The elastic constant C13, elastic constant C12, c-axis Drude plasma energy and elastic constant C11 of 13 crystals of space group P4/nmm are collected here. Each value is the result of a calculation with PBEsol in VASP 6.6.1.

<table>
<tr><th>crystal</th><th>C13 (GPa)</th><th>C12 (GPa)</th><th>c-axis Drude plasma energy (eV)</th><th>C11 (GPa)</th></tr>
<tr><td>NiPd</td><td>185.5</td><td>133</td><td>5.473</td><td>317</td></tr>
<tr><td>ZrAg</td><td>100.3</td><td>101</td><td>4.377</td><td>163</td></tr>
<tr><td>TaNi</td><td>181.8</td><td>206</td><td>4.141</td><td>298</td></tr>
<tr><td>TaPt</td><td>192.5</td><td>264</td><td>4.047</td><td>315</td></tr>
<tr><td>HfNbN</td><td>147.8</td><td>170</td><td>3.911</td><td>346</td></tr>
<tr><td>TaPd</td><td>178.1</td><td>241</td><td>3.881</td><td>273</td></tr>
<tr><td>VSiGe</td><td>84.2</td><td>155</td><td>3.771</td><td>245</td></tr>
<tr><td>TiTaCu</td><td>127.2</td><td>134</td><td>3.469</td><td>214</td></tr>
<tr><td>WSiGe</td><td>100.0</td><td>126</td><td>3.137</td><td>393</td></tr>
<tr><td>NiRuGe</td><td>182.8</td><td>236</td><td>2.909</td><td>230</td></tr>
<tr><td>ZrTiSi</td><td>85.3</td><td>137</td><td>2.834</td><td>184</td></tr>
<tr><td>YTiSn</td><td>50.3</td><td>85</td><td>1.684</td><td>111</td></tr>
<tr><td>ScTiSi</td><td>63.5</td><td>107</td><td>1.611</td><td>142</td></tr>
</table>

Crystals with a higher c-axis Drude plasma energy tend to have a higher elastic constant C13 as well. ZrAg and NiRuGe go against this. Although ZrAg has the higher c-axis Drude plasma energy of the two (4.377 eV and 2.909 eV), its elastic constant C13 of 100.3 GPa is lower than the 182.8 GPa of NiRuGe. One element is exchanged down its group, and the c-axis Drude plasma energy goes up at some steps and not at others: TaNi 4.141 eV, TaPd 3.881 eV, TaPt 4.047 eV.